Mean nearest-neighbour distance and ionisation energy of films with (100) faces that contain selenium

We look at 9 films with (100) faces that contain selenium. The table gives their mean nearest-neighbour distance and ionisation energy. The values were calculated in VASP 6.6.1 with PBEsol.

```
crystal	crystal structure	film	mean nearest-neighbour distance (Å)	ionisation energy (eV)
SnPb4Se5(100)	I4/mmm	8.6 Å	2.84	4.479
SnPbTeSe(100)	P4/nmm	4.4 Å	2.88	4.609
Te2Se(100)	C2	14.4 Å	2.66	4.685
Hg5TeSe2S2(100)	Imm2	8.7 Å	2.57	5.144
Hf5Se2O8(100)	–	12 Å, Se at the surface	2.11	5.285
MgZn2Te2Se(100)	Imm2	6.4 Å	2.53	5.350
CdCu2GeSe4(100)	I-42m	8.6 Å	2.35	5.490
Ag2Se(100)	Cmcm	4.6 Å	2.48	5.535
Cd5Se2S3(100)	I-4m2	8.4 Å	2.51	5.801
```

There is a trend. A larger mean nearest-neighbour distance tends to go with a lower ionisation energy. Compare Cd5Se2S3(100) and Hf5Se2O8(100). The mean nearest-neighbour distance is larger for Cd5Se2S3(100), 2.51 Å against 2.11 Å. Still, the ionisation energy of Cd5Se2S3(100) is higher, 5.801 eV against 5.285 eV. SnPbTeSe(100) has the largest mean nearest-neighbour distance in the table, 2.88 Å. The smallest mean nearest-neighbour distance belongs to Hf5Se2O8(100), with 2.11 Å.